# Crystals of space group I-4m2: volume per atom and minimum direct gap

Below are volume per atom and minimum direct gap of 9 crystals of space group I-4m2, calculated with WC using SIESTA.

| crystal | volume per atom (Å³) | minimum direct gap (eV) |
|---|---|---|
| HfTiSi2O8 | 10.23 | 2.8 |
| AlGa2As3 | 23.15 | 0.8 |
| Si2Ge3Sn | 23.92 | 0.2 |
| Cd5Se4S | 27.95 | 0.7 |
| MgZn2O3 | 11.91 | 1.5 |
| ZrHfO4 | 14.08 | 4.2 |
| CaMgNCl | 16.93 | 1.4 |
| MgCd2SeS2 | 25.35 | 1.4 |
| HfSiO4 | 11.31 | 4.0 |

At the top of the range in volume per atom stands Cd5Se4S with 27.95 Å³. At the bottom stands HfTiSi2O8 with 10.23 Å³. On the whole, volume per atom runs against minimum direct gap: where the minimum direct gap is larger, the volume per atom tends to be smaller. The trend does not hold for ZrHfO4 and HfTiSi2O8. Although the minimum direct gap of ZrHfO4 is larger (4.2 eV versus 2.8 eV), its volume per atom is larger (14.08 Å³ versus 10.23 Å³). For the 4 entries that contain oxygen, the mean volume per atom comes to 11.88 Å³, while the rest come to 23.46 Å³.